Using PBEsol in the unnamed plane-wave code, we obtain the longitudinal speed of sound, shear modulus and transverse speed of sound of 14 crystals of space group Cm. The table below lists the results.

| crystal | longitudinal speed of sound (km/s) | shear modulus (GPa) | transverse speed of sound (km/s) |
|---|---|---|---|
| Si6GeSn | 6.67 | 53 | 3.93 |
| ScAlIn2N4 | 6.47 | 57 | 3.24 |
| Zr4Si3Ge5 | 6.10 | 89 | 3.68 |
| Ga4AsP3 | 5.75 | 51 | 3.36 |
| LuY3O6 | 5.65 | 49 | 2.67 |
| Ga6SbAsP4 | 5.40 | 47 | 3.15 |
| Zn2AlAgSO3 | 5.35 | 28 | 2.32 |
| AlGaIn2As4 | 4.55 | 33 | 2.53 |
| AlGaIn4As6 | 4.33 | 30 | 2.38 |
| Zn2CdTe2S | 3.86 | 22 | 1.99 |
| Mg4BeCdTe6 | 3.67 | 14 | 1.80 |
| Mg2ZnHgTe3S | 3.55 | 16 | 1.74 |
| Ge2SnTe2Se | 3.52 | 27 | 2.08 |
| K2Li3TlI3Br3 | 2.63 | 8 | 1.33 |

The shear modulus is highest for Zr4Si3Ge5, at 89 GPa, and lowest for K2Li3TlI3Br3, at 8 GPa. Crystals with a higher transverse speed of sound tend to have a higher shear modulus as well, though the relation is not strict. Si6GeSn and ScAlIn2N4 go against this tendency: Si6GeSn has the higher transverse speed of sound (3.93 km/s against 3.24 km/s), yet its shear modulus is lower (53 GPa against 57 GPa). The mean shear modulus is 20 GPa among the 4 crystals that contain tellurium and 44 GPa among the others.